### Poisson's ratio, formation energy, lattice parameter a and elastic constant C33 for a set of crystals of space group P-4m2 that contain tin

The following 6 crystals of space group P-4m2 that contain tin were calculated with r2SCAN in VASP, and the table gives their Poisson's ratio, formation energy, lattice parameter a and elastic constant C33.

```json
[
  {"crystal": "GeSnPb2", "Poisson's ratio": 0.30, "formation energy (eV/atom)": 0.190, "a (Å)": 4.63, "C33 (GPa)": 54},
  {"crystal": "SiSn3", "Poisson's ratio": 0.25, "formation energy (eV/atom)": 0.112, "a (Å)": 4.44, "C33 (GPa)": 83},
  {"crystal": "Ge3Sn", "Poisson's ratio": 0.22, "formation energy (eV/atom)": 0.048, "a (Å)": 4.17, "C33 (GPa)": 103},
  {"crystal": "SiGe2Sn", "Poisson's ratio": 0.22, "formation energy (eV/atom)": 0.073, "a (Å)": 4.11, "C33 (GPa)": 115},
  {"crystal": "Si2GeSn", "Poisson's ratio": 0.22, "formation energy (eV/atom)": 0.122, "a (Å)": 4.08, "C33 (GPa)": 126},
  {"crystal": "Si3Sn", "Poisson's ratio": 0.23, "formation energy (eV/atom)": 0.127, "a (Å)": 4.04, "C33 (GPa)": 133}
]
```

A higher formation energy mostly goes with a higher Poisson's ratio in this set. Si2GeSn and SiSn3 do not follow this tendency. Si2GeSn has the higher formation energy (0.122 eV/atom against 0.112 eV/atom), but its Poisson's ratio (0.22) is lower than that of SiSn3 (0.25).